Films with (100) faces and their density of states near the Fermi level and work function

This table covers density of states near the Fermi level and work function for 10 films with (100) faces. The numbers come from calculations. They were run in SIESTA with WC. The geometries were not relaxed in this step. They had been relaxed with PBE before.

```
crystal        crystal structure    film  DOS within 0.2 eV of the Fermi level (states/eV per atom)  work function (eV)
VMnO4(100)                Pmn2_1   7.2 Å                                                        0.2                 5.5
AlCu(100)                   C2/m  11.0 Å                                                        0.3                 3.9
Pt2Si(100)                I4/mmm   9.9 Å                                                        0.4                 5.2
Al4CuRu(100)              P4/nmm   4.1 Å                                                        0.6                 4.3
CuSeS(100)                Pca2_1   9.0 Å                                                        0.7                 5.2
LaRh2As2(100)             P4/nmm   6.5 Å                                                        0.7                 3.8
Ti2N(100)                 rutile  12.4 Å                                                        0.9                 2.4
TiMo5(100)                  P2/m  11.0 Å                                                        0.9                 3.4
TaReSi4(100)                C2/m   4.0 Å                                                        1.0                 4.5
LaScSi(100)               I4/mmm   8.7 Å                                                        1.5                 2.1
```

Compare the work function with the density of states near the Fermi level. Crystals with a larger work function mostly have a lower density of states near the Fermi level. This is a tendency, not a rule. An exception is CuSeS(100) compared with AlCu(100). Its work function is larger: 5.2 eV versus 3.9 eV. Its density of states near the Fermi level is higher: 0.7 states/eV per atom versus 0.3 states/eV per atom. TaReSi4(100) and LaRh2As2(100) likewise go against the tendency. The work function of TaReSi4(100) is 4.5 eV, and that of LaRh2As2(100) is 3.8 eV. The larger work function belongs to TaReSi4(100). Even so, TaReSi4(100) has the higher density of states near the Fermi level. Its value is 1.0 states/eV per atom, compared with 0.7 states/eV per atom for LaRh2As2(100). The top value of the work function belongs to VMnO4(100): 5.5 eV. The bottom value belongs to LaScSi(100): 2.1 eV.